# Films with (110) faces: minimum direct gap, electron affinity, mean nearest-neighbour distance and surface energy

In this example we look at 7 films with (110) faces. For each of them the table gives the minimum direct gap, electron affinity, mean nearest-neighbour distance and surface energy, all calculated with PBE using VASP.

| crystal | crystal structure | film | minimum direct gap (eV) | electron affinity (eV) | mean nearest-neighbour distance (Å) | surface energy (J/m²) |
|---|---|---|---|---|---|---|
| BP(110) | zinc blende | 11.3 Å | 1.1 | 5.30 | 1.9384 | 1.95 |
| AlSb(110) | zinc blende | 11.0 Å | 1.2 | 4.26 | 2.6831 | 0.55 |
| CsKTe3(110) | Cmc2_1 | 13.9 Å | 0.7 | 3.63 | 3.1703 | 0.13 |
| Si2N2O(110) | Cmc2_1 | 9.4 Å | 3.7 | 3.12 | 1.6611 | 1.81 |
| KTlI2(110) | P4/mmm | 15.3 Å | 2.6 | 2.79 | 3.6223 | 0.10 |
| BaTe(110) | rock salt | 12.5 Å | 1.2 | 2.61 | 3.4582 | 0.51 |
| NaCl(110) | rock salt | 10.0 Å | 4.2 | 1.99 | 2.7691 | 0.32 |

Reading down the column, we find that the minimum direct gap is largest for NaCl(110), at 4.2 eV, and smallest for CsKTe3(110), at 0.7 eV. The electron affinity and the minimum direct gap generally move in opposite directions here: where the electron affinity is larger, the minimum direct gap is usually smaller. An exception can be found in Si2N2O(110) and BaTe(110). With 3.12 eV, Si2N2O(110) has a larger electron affinity than BaTe(110) with 2.61 eV, yet its minimum direct gap (3.7 eV) is larger than the minimum direct gap of BaTe(110) (1.2 eV).